The table lists the basal-plane lattice thermal conductivity at 300 K and formation energy of 8 crystals of space group P3m1, calculated with r2SCAN in the unnamed code.

```
crystal     basal-plane lattice thermal conductivity at 300 K (W/(m K))  formation energy (eV/atom)
GaB2Sb3                                                           52.48                      0.2862
AlGaIn4N6                                                         60.76                     −0.3552
Al2GaSbAs2                                                        32.51                     −0.4132
Ga6SbP5                                                           39.42                     −0.4134
BeCd2Se3                                                           2.12                     −0.7111
Zn3HgSeS3                                                          3.85                     −0.7399
MgZn3Se2S2                                                        14.53                     −1.0763
MgZn3SeS3                                                         14.97                     −1.1106
```

The formation energy tends to increase with the basal-plane lattice thermal conductivity at 300 K: crystals whose basal-plane lattice thermal conductivity at 300 K is higher mostly have a higher formation energy. One deviation concerns MgZn3SeS3 and BeCd2Se3: with 14.97 W/(m K) against 2.12 W/(m K), MgZn3SeS3 has the higher basal-plane lattice thermal conductivity at 300 K, yet its formation energy, −1.1106 eV/atom, is lower than the −0.7111 eV/atom of BeCd2Se3. Among the listed crystals, the formation energy is highest for GaB2Sb3 (0.2862 eV/atom) and lowest for MgZn3SeS3 (−1.1106 eV/atom).